### Calculated maximum atomic spin moment and maximum atomic orbital moment for crystals with the Heusler structure

This table holds maximum atomic spin moment and maximum atomic orbital moment for 8 crystals with the Heusler structure. The values come from PBEsol+SOC calculations run in VASP 6.6.1. Before these calculations, the structures were relaxed with r2SCAN. The column for mean atomic mass is taken from the formula, not from the calculations.

```
crystal  max. spin moment of an atom (μB)  max. orbital moment of an atom (μB)  mean atomic mass (u)
AlFeCo2                             2.701                                 0.05                  50.2
MnCo2Ge                             3.013                                 0.03                  61.4
Al2CoNi                             0.307                                 0.02                  42.9
Co2ReGe                             1.091                                 0.11                  94.2
GaFeCo2                             2.735                                 0.05                  60.9
FeCo2Ge                             2.796                                 0.07                  61.6
TaAlCo2                             0.971                                 0.06                  81.4
MnAlCo2                             2.633                                 0.01                  49.9
```

No crystal here exceeds the maximum atomic orbital moment of Co2ReGe, which is 0.11 μB, and none falls below that of MnAlCo2, which is 0.01 μB. In most pairs, the crystal with the larger maximum atomic orbital moment also has the higher mean atomic mass. An exception appears with AlFeCo2 (maximum atomic orbital moment 0.05 μB, mean atomic mass 50.2 u) and MnCo2Ge (maximum atomic orbital moment 0.03 μB, mean atomic mass 61.4 u): the crystal with the larger maximum atomic orbital moment, AlFeCo2, has the lower mean atomic mass. Of the crystals in the table, 3 contain germanium. Their mean maximum atomic orbital moment is 0.07 μB, and that of the others is 0.04 μB.